## Computed density, mean nearest-neighbour distance and maximum zone-centre phonon frequency without LO shift of selected crystals of four elements

This table collects calculated density, mean nearest-neighbour distance and maximum zone-centre phonon frequency without LO shift for 10 crystals of four elements, obtained with PET-OMat-S in UPET 0.3.1.

| crystal | density (g/cm³) | mean nearest-neighbour distance (Å) | max. phonon at Γ, no LO shift (cm⁻¹) |
|---|---|---|---|
| LaCeSb2Te2 (P4mm) | 7.0 | 3.20 | 131.7 |
| MgScBiSb (P4/nmm) | 6.6 | 3.07 | 242.1 |
| Pb4TeSe2S (P4/mmm) | 7.7 | 3.05 | 174.3 |
| Sr2MnReBi4 (I-4m2) | 9.0 | 3.04 | 181.4 |
| ZnNiCuPd (F-43m) | 9.5 | 2.56 | 223.0 |
| In5AsP3N (Cm) | 5.1 | 2.44 | 464.8 |
| VCuCl2F (P2/m) | 3.6 | 2.28 | 511.7 |
| GaBSbP3 (P3m1) | 4.1 | 2.21 | 631.9 |
| Mg2VMnO6 (P4/mmm) | 3.8 | 2.00 | 755.5 |
| Li2FeCoO4 (C2/m) | 4.5 | 1.99 | 539.8 |

Among these crystals, the density is highest for ZnNiCuPd (9.5 g/cm³) and lowest for VCuCl2F (3.6 g/cm³). Crystals with a higher maximum zone-centre phonon frequency without LO shift mostly have a lower density. ZnNiCuPd and LaCeSb2Te2 break the pattern. The maximum zone-centre phonon frequency without LO shift is 223.0 cm⁻¹ for ZnNiCuPd and 131.7 cm⁻¹ for LaCeSb2Te2, yet the density of ZnNiCuPd, 9.5 g/cm³, is higher than the 7.0 g/cm³ of LaCeSb2Te2.